This table gives calculated values of the surface energy, density of states near the Fermi level and mean nearest-neighbour distance for 8 films that contain silicon, with every calculation done in GPAW at the PBE level.

| crystal | crystal structure | film | surface energy (J/m²) | DOS within 0.2 eV of the Fermi level (states/eV per atom) | mean nearest-neighbour distance (Å) |
|---|---|---|---|---|---|
| WSi2(001) | I4/mmm | 7.8 Å | 2.42 | 0.63 | 2.568 |
| W3Si4Ge2(010) | C2/m | 9.2 Å | 2.01 | 0.58 | 2.553 |
| SiC(001) | rock salt | 8.1 Å | 1.30 | 0.30 | 2.029 |
| Si2GeC(11-20) | R3m | 6.9 Å | 0.54 | 0.28 | 2.014 |
| Si2Ge3Pb(100) | I-4m2 | 8.2 Å | 0.72 | 0.36 | 2.541 |
| TaW2Si6(001) | Fmmm | 13.8 Å | 2.24 | 0.48 | 2.585 |
| BaSi2(11-20) | CdI2 type | 6.1 Å | 0.53 | 0.57 | 2.781 |
| CoCuSi2(010) | Pmc2_1 | 17.3 Å | 1.58 | 0.45 | 2.313 |

At 0.63 states/eV per atom, the density of states near the Fermi level of WSi2(001) is the highest in the table, whereas Si2GeC(11-20) has the lowest density of states near the Fermi level, with 0.28 states/eV per atom. The density of states near the Fermi level and the mean nearest-neighbour distance appear to be linked, since a higher density of states near the Fermi level generally comes with a larger mean nearest-neighbour distance in this set. WSi2(001) does not follow this trend, however: its density of states near the Fermi level is higher than that of BaSi2(11-20) (0.63 states/eV per atom against 0.57 states/eV per atom), yet its mean nearest-neighbour distance, 2.568 Å, is smaller than the 2.781 Å of BaSi2(11-20). Likewise, when W3Si4Ge2(010) is compared with TaW2Si6(001), the density of states near the Fermi level is higher for W3Si4Ge2(010) (0.58 states/eV per atom rather than 0.48 states/eV per atom), and yet its mean nearest-neighbour distance is smaller (2.553 Å rather than 2.585 Å). Among the 3 crystals that contain tungsten, the density of states near the Fermi level averages 0.56 states/eV per atom, whereas the other crystals average 0.39 states/eV per atom.